Here are the calculated minimum direct gap and effective electron mass of 6 crystals that contain cadmium. Method: PBE+D3, run in GPAW 26.7.0. The relaxed structures come from r2SCAN. Mean atomic masses come from the formulas, not from the calculations.

```json
[
  {"crystal": "Cd5HgS6 (Cm)", "minimum direct gap (eV)": 0.802, "electron mass (mₑ)": 0.1, "mean atomic mass (u)": 80},
  {"crystal": "Zn2CdHgS4 (P3m1)", "minimum direct gap (eV)": 0.711, "electron mass (mₑ)": 0.1, "mean atomic mass (u)": 72},
  {"crystal": "ZnCd5S6 (Cm)", "minimum direct gap (eV)": 1.196, "electron mass (mₑ)": 0.1, "mean atomic mass (u)": 68},
  {"crystal": "MgCd5S6 (Cm)", "minimum direct gap (eV)": 1.417, "electron mass (mₑ)": 0.2, "mean atomic mass (u)": 65},
  {"crystal": "CaMg2CdSe4 (Cm)", "minimum direct gap (eV)": 1.954, "electron mass (mₑ)": 0.2, "mean atomic mass (u)": 65},
  {"crystal": "Cd5PbS6 (Cm)", "minimum direct gap (eV)": 1.676, "electron mass (mₑ)": 0.3, "mean atomic mass (u)": 80}
]
```

Across the table, the minimum direct gap ranges from 0.711 eV for Zn2CdHgS4 to 1.954 eV for CaMg2CdSe4. In most cases, the crystal with the larger minimum direct gap also has the larger effective electron mass. CaMg2CdSe4 is an exception. Its minimum direct gap is larger than that of Cd5PbS6 (1.954 eV against 1.676 eV), but its effective electron mass is smaller (0.2 mₑ against 0.3 mₑ).